Using r2SCAN+rVV10 in the unnamed code, we calculated the density and density of states near the Fermi level of 8 crystals of space group I4/mmm, and the results are collected in the table below. Unlike the other columns, the mean atomic mass was not calculated but simply read off the chemical formula.

| crystal | density (g/cm³) | mean atomic mass (u) | DOS within 0.2 eV of the Fermi level (states/eV per atom) |
|---|---|---|---|
| Sc2PC2 | 3.81 | 28.98 | 0.3 |
| Sr2Ti2As2OF2 | 5.02 | 52.76 | 0.4 |
| InAu4Sn2Sb | 11.60 | 157.73 | 0.4 |
| InCu4Sn2Sb | 7.86 | 91.02 | 0.4 |
| InAg4Sn2Sb | 8.12 | 113.19 | 0.4 |
| YPd2Si2 | 7.07 | 71.58 | 0.5 |
| Sc2AlC2 | 3.42 | 28.18 | 0.5 |
| TiAl2Co | 4.92 | 40.19 | 0.6 |

The order by density and the order by mean atomic mass match perfectly here.